The table below lists the distance to the site's neighbours and change in volume per atom of 10 point defects in crystals that contain silicon, calculated with PBEsol in VASP 6.6.1.

<table>
<tr><th>crystal</th><th>crystal structure</th><th>defect</th><th>mean distance to neighbours (Å)</th><th>change in volume (%)</th></tr>
<tr><td>ZrHfSi2O8</td><td>I-4m2</td><td>In-doped, cell of 36 atoms</td><td>1.9455</td><td>4.1</td></tr>
<tr><td>HfTi3Si4</td><td>Pm</td><td>16.7% Nb</td><td>2.6400</td><td>0.4</td></tr>
<tr><td>TiTaSi4</td><td>F222</td><td>25% Zr</td><td>2.7243</td><td>1.6</td></tr>
<tr><td>Si3Sn</td><td>P2/m</td><td>4.17% P</td><td>2.4667</td><td>-0.5</td></tr>
<tr><td>CoNi3Si8</td><td>Cmmm</td><td>Ge-doped, cell of 24 atoms</td><td>2.5560</td><td>1.1</td></tr>
<tr><td>Si5Ge2C3</td><td>Cm</td><td>Al-doped, cell of 30 atoms</td><td>2.0659</td><td>1.4</td></tr>
<tr><td>HfSiGeSnO8</td><td>Imm2</td><td>Bi-doped, cell of 48 atoms</td><td>2.1892</td><td>1.7</td></tr>
<tr><td>TiNiSi</td><td>half-Heusler</td><td>25% Co</td><td>2.3694</td><td>0.1</td></tr>
<tr><td>Si9Ge2C</td><td>P3m1</td><td>Bi-doped, cell of 36 atoms</td><td>2.6677</td><td>1.6</td></tr>
<tr><td>TaSiC2</td><td>R3m</td><td>N-doped, cell of 28 atoms</td><td>1.9723</td><td>-0.8</td></tr>
</table>

Of all entries, TiTaSi4 with 25% Zr has the largest distance to the site's neighbours (2.7243 Å) and In-doped ZrHfSi2O8 the smallest (1.9455 Å). Within this set, the change in volume per atom does not follow the distance to the site's neighbours in any clear way. Compare In-doped ZrHfSi2O8 and N-doped TaSiC2. Their distances to the site's neighbours are close (1.9455 Å and 1.9723 Å), while their changes in volume per atom are not (4.1 % and -0.8 %).